Listed below are 11 crystals with the half-Heusler structure with their effective hole mass and lattice parameter a. All values were calculated with r2SCAN, using VASP.

```
crystal  hole mass (mₑ)  a (Å)
LiAlC               0.4  4.897
LiInC               0.1  5.375
HfNiSi              0.6  5.743
NbRuP               0.6  5.820
TiRhAs              0.5  5.860
TaRuAs              0.6  5.940
TiCoBi              0.6  5.989
HfPdSi              0.5  6.030
HfPtSi              0.4  6.062
ScPdAs              0.2  6.104
HfCoBi              0.4  6.144
```

At the top of the range in lattice parameter a stands HfCoBi, with 6.144 Å. At the bottom stands LiAlC, with 4.897 Å. The lattice parameter a and the effective hole mass show no obvious connection here. Along HfNiSi 5.743 Å, HfPdSi 6.030 Å, HfPtSi 6.062 Å only one element changes, moving down its group. Each step raises the lattice parameter a.